# Calculated ionisation energy and electron affinity of films that contain gallium

For 10 films that contain gallium, the ionisation energy and electron affinity have been calculated with r2SCAN, using GPAW. The results are collected in the table below. The structures used here were relaxed beforehand with PBEsol.

\begin{tabular}{lrrrr}
\hline
crystal & crystal structure & film & ionisation energy (eV) & electron affinity (eV) \\
\hline
AlGa2As3(010) & Imm2 & 6.0 Å & 5.5 & 4.980 \\
Cs2Ga2Br3Cl3(110) & Fmm2 & 11.3 Å & 5.7 & 4.621 \\
GaIn2As3(100) & I-4m2 & 6.3 Å & 5.1 & 4.592 \\
GaP(110) & zinc blende & 21.1 Å & 5.6 & 4.241 \\
AlGa2AsP2(100) & I-4m2 & 7.8 Å & 5.6 & 4.162 \\
GaRu2Bi(001) & P2\_1 & 5.1 Å & 4.1 & 4.101 \\
Ga3AsP2(11-20) & P3m1 & 7.8 Å & 5.5 & 4.086 \\
Ga2AsP(100) & Pmn2\_1 & 7.9 Å & 5.4 & 4.056 \\
GaAs(110) & zinc blende & 8.0 Å & 5.2 & 3.957 \\
LiGaS2(100) & Pmn2\_1 & 17.1 Å & 6.3 & 3.714 \\
\hline
\end{tabular}

At the upper end of the range, AlGa2As3(010) reaches an electron affinity of 4.980 eV. At the lower end stands LiGaS2(100), with 3.714 eV. A comparison of electron affinity and ionisation energy across the table reveals no clear trend.